# The formation energy, density and mean nearest-neighbour distance of crystals that contain aluminium

For 8 crystals that contain aluminium we tabulate the formation energy, density and mean nearest-neighbour distance. These are computed results, obtained with OFR2 using VASP 6.6.1. The mean atomic mass in the table is not a calculated result. It follows directly from the chemical formula.

| crystal | formation energy (eV/atom) | density (g/cm³) | mean nearest-neighbour distance (Å) | mean atomic mass (u) |
|---|---|---|---|---|
| BaAl2AuGe (I4mm) | −0.6060 | 7.0 | 2.74 | 92 |
| Ta2Al3 (I4/mmm) | −0.1470 | 9.0 | 2.80 | 89 |
| Nb3Al (Pm-3n) | −0.2068 | 7.4 | 2.65 | 76 |
| Al6Sb5As (P-62m) | −0.0409 | 5.3 | 2.73 | 70 |
| Al3Sb2As (Cmcm) | −0.0865 | 5.2 | 2.70 | 67 |
| Al4CuW (I4/mmm) | −0.1425 | 5.6 | 2.58 | 59 |
| AlBSbAs (R3m) | 0.2734 | 4.6 | 2.33 | 59 |
| Nb2Al3Ni (P6_3/mmc) | −0.5476 | 6.2 | 2.56 | 54 |

The largest mean nearest-neighbour distance in the table belongs to Ta2Al3, at 2.80 Å, and the smallest to AlBSbAs, at 2.33 Å. The mean atomic mass and the mean nearest-neighbour distance tend to rise together: a higher mean atomic mass mostly goes with a larger mean nearest-neighbour distance. One case running against this is BaAl2AuGe, whose mean atomic mass (92 u) exceeds that of Ta2Al3 (89 u) while its mean nearest-neighbour distance (2.74 Å) is smaller than that of Ta2Al3 (2.80 Å).